This table gives calculated values, not measured ones: the shear modulus and basal-plane Drude plasma energy of 9 crystals that contain ruthenium, obtained with PBEsol in VASP.

| crystal | shear modulus (GPa) | basal-plane Drude plasma energy (eV) |
|---|---|---|
| SrRu2As2 (I4/mmm) | 48 | 3.2 |
| LuRu2Si2 (I4/mmm) | 79 | 4.3 |
| HfAl2Ru3 (P-3m1) | 102 | 4.6 |
| NbRuMo2 (P4/mmm) | 94 | 5.7 |
| NiCuRu (I4mm) | 94 | 5.9 |
| NiPtRu2 (P-6m2) | 108 | 6.2 |
| TaRhRu2 (P4/mmm) | 152 | 7.1 |
| IrRu (WC type) | 180 | 8.2 |
| RhRu (P4/mmm) | 201 | 9.7 |

Crystals with a higher shear modulus mostly have a higher basal-plane Drude plasma energy as well. Counter to this tendency, the basal-plane Drude plasma energy of HfAl2Ru3 (4.6 eV) is lower than that of NiCuRu (5.9 eV), even though the shear modulus of HfAl2Ru3 is higher (102 GPa vs 94 GPa). SrRu2As2 marks the lower end of the basal-plane Drude plasma energy values with 3.2 eV, and RhRu the upper end with 9.7 eV.